# Density and band gap computed for a set of crystals of three elements

This table gives computed density and band gap for 8 crystals of three elements. The calculations used TPSS as implemented in VASP.

```
crystal    structure  density (g/cm³)  band gap (eV)
CaCrO4      I4_1/amd            3.065           2.24
Zn3Cd4Se7       Imm2            5.339           0.83
CsPbF3           R3c            5.757           3.38
ZrTiN2         P-6m2            6.390           0.00
CuBiF4          R-3m            6.748           0.80
PbSeS           Ima2            6.949           0.00
TiMoN2         P-3m1            7.224           0.00
VWGe2           Pmm2           10.600           0.00
```

In most cases, the crystals with a higher density have a smaller band gap. The trend does not hold for CsPbF3 and CaCrO4. CsPbF3 has a density of 5.757 g/cm³, which is higher than the 3.065 g/cm³ of CaCrO4. Its band gap of 3.38 eV is still larger than the 2.24 eV of CaCrO4.